**Volume per atom and density for a set of crystals that contain gallium**

Calculations with PBEsol in SIESTA supply the volume per atom and density of 11 crystals that contain gallium, and these values make up the table below.

| crystal | volume per atom (Å³) | density (g/cm³) |
|---|---|---|
| Al2Ga3P4N (R3m) | 18.67 | 3.6 |
| AlGa (P4/mmm) | 16.78 | 4.8 |
| AlGaInAs3 (Pmm2) | 25.02 | 4.8 |
| Ga2SbP (P-4m2) | 24.59 | 4.9 |
| AlGaIn2As4 (Cm) | 25.74 | 5.0 |
| Ga4As3N (R3m) | 20.23 | 5.3 |
| GaIn3Sb4 (Amm2) | 33.46 | 5.6 |
| AlGa2InO6 (P-3m1) | 10.88 | 5.8 |
| Lu2ScGaSe6 (P-6m2) | 26.14 | 6.0 |
| GaFe2N3 (Imm2) | 10.02 | 6.2 |
| HfZn3Ga3 (R-3m) | 17.41 | 8.0 |

No consistent connection between the density and the volume per atom can be discerned in these data. Density follows directly from two quantities: the mean atomic mass and the volume per atom. Dividing the former, in u, by the latter, in Å³, and multiplying by 1.6605 yields the density in g/cm³.